### Summary of density and volume per atom for crystals that contain iron

The following table gives density and volume per atom for 17 crystals that contain iron. These are calculated values, obtained with UPET 0.3.1 at the PET-OMat-S level.

| crystal | structure | density (g/cm³) | volume per atom (Å³) |
|---|---|---|---|
| MnFe2Ni2Pd3 | Amm2 | 9.350 | 13.4 |
| Fe3CoNi5Pt3 | Pmm2 | 12.350 | 12.4 |
| Fe5Ni4Pt3 | Pm | 12.114 | 12.6 |
| Mn7FeNi8 | Fmmm | 7.694 | 12.3 |
| Fe2Co | Cmme | 8.293 | 11.4 |
| ZnCdFeNi | Pmm2 | 8.427 | 14.4 |
| ZrFeF6 | Fm-3m | 3.117 | 17.4 |
| Fe7NiB4 | Cmm2 | 7.570 | 9.0 |
| FeCuAuPt | Pmm2 | 14.649 | 14.5 |
| Fe2Ni3Ru | P4/mmm | 9.222 | 11.7 |
| Sr2FeO4 | I4/mmm | 5.134 | 13.6 |
| MnFe2Ni2 | P4/mmm | 8.416 | 11.2 |
| CaLa2FeO6 | R-3 | 5.818 | 13.4 |
| FeCo6Pt7 | C2/m | 15.543 | 13.5 |
| Fe2Co2NiRu | I4mm | 9.255 | 11.6 |
| Fe2Co3Ni3 | P4mm | 8.765 | 11.0 |
| FeCoB | Fmmm | 7.877 | 8.8 |

ZrFeF6 shows the largest volume per atom in the table, at 17.4 Å³, whilst FeCoB shows the smallest, at 8.8 Å³. For this set of crystals, knowing the volume per atom gives little guide to the density. Density equals the mean atomic mass divided by the volume per atom. With mass in u and volume in Å³, multiplying by 1.6605 gives g/cm³.